PET-MAD-S 1.6 calculations in UPET 0.3.1 supplied the density and mean nearest-neighbour distance of the 10 crystals of four elements in the following table. Only the mean atomic mass is not a computed value. It is given by the formula of each crystal.

| crystal | structure | density (g/cm³) | mean nearest-neighbour distance (Å) | mean atomic mass (u) |
|---|---|---|---|---|
| HfTiW2Mo2 | Imm2 | 12.430 | 2.79 | 131.0 |
| CdAu2SnTe4 | I-42m | 7.083 | 2.76 | 141.9 |
| GeSnTeSe | R3m | 5.801 | 2.83 | 99.5 |
| Cu4AgAs3S4 | Pm | 5.093 | 2.26 | 59.6 |
| Li2SbPO6 | R-3 | 4.996 | 1.78 | 26.3 |
| TaNbVN3 | P-6m2 | 10.021 | 2.16 | 61.1 |
| ZnCdC2O6 | R-3 | 4.779 | 1.47 | 29.8 |
| CoIrSiGe | P2_1 | 11.316 | 2.32 | 88.0 |
| Ni3PtSi3Ge | Pm | 8.367 | 2.32 | 66.0 |
| CsRb3Ba4I12 | Pm | 4.257 | 3.51 | 123.1 |

The largest mean nearest-neighbour distance belongs to CsRb3Ba4I12 (3.51 Å) and the smallest to ZnCdC2O6 (1.47 Å). On the whole, the mean nearest-neighbour distance is larger where the mean atomic mass is higher. CdAu2SnTe4 and GeSnTeSe do not fit the pattern. With 141.9 u, CdAu2SnTe4 has a higher mean atomic mass than GeSnTeSe with 99.5 u, yet the mean nearest-neighbour distance of CdAu2SnTe4 (2.76 Å) is smaller than that of GeSnTeSe (2.83 Å).